Crystals of space group P321 that contain fluorine: calculated formation energy, lattice parameter c and volume per atom

The following values of formation energy, lattice parameter c and volume per atom for 15 crystals of space group P321 that contain fluorine are calculated, not measured. The calculations used PBE+U as implemented in VASP. No calculation is needed for the mean atomic mass, which is determined by the formula.

| crystal | mean atomic mass (u) | formation energy (eV/atom) | c (Å) | volume per atom (Å³) |
|---|---|---|---|---|
| NaAlCoF6 | 24.8 | -3.18 | 4.75 | 11.83 |
| NaVFeF6 | 27.1 | -2.96 | 4.66 | 12.75 |
| KCaCrF6 | 27.2 | -3.46 | 5.33 | 16.05 |
| LiGaCoF6 | 27.7 | -2.82 | 4.63 | 11.24 |
| CrNiCuF6 | 32.0 | -2.33 | 4.60 | 11.90 |
| MnFe2Cu6F18 | 33.0 | -2.12 | 4.84 | 12.71 |
| NaCrAgF6 | 33.0 | -2.53 | 5.05 | 14.32 |
| MgCrAgF6 | 33.1 | -2.83 | 4.68 | 12.82 |
| GaNiCuF6 | 34.0 | -2.29 | 4.75 | 12.05 |
| AlNiAgF6 | 34.2 | -2.69 | 4.81 | 12.54 |
| Mn2AgF6 | 36.9 | -2.46 | 4.77 | 13.72 |
| GaCoAgF6 | 38.9 | -2.32 | 4.93 | 13.37 |
| Cr2Ag6GeF18 | 43.2 | -2.13 | 5.24 | 15.37 |
| CdFeAgF6 | 43.3 | -2.28 | 5.18 | 15.14 |
| MnGaHgF6 | 48.8 | -2.46 | 5.12 | 14.86 |

- Of the crystals listed, KCaCrF6 has the largest volume per atom (16.05 Å³) and LiGaCoF6 the smallest (11.24 Å³).
- On the whole, the volume per atom tends to be larger where the lattice parameter c is larger.
- AlNiAgF6 does not follow this pattern: its lattice parameter c is larger than that of MgCrAgF6 (4.81 Å against 4.68 Å), yet its volume per atom is smaller (12.54 Å³ against 12.82 Å³).
- Among the 3 crystals that contain cobalt, the volume per atom averages 12.15 Å³. Among the remaining crystals it averages 13.69 Å³.

Whether each of these crystals can actually be made is not settled by such calculations. Some are known only on paper.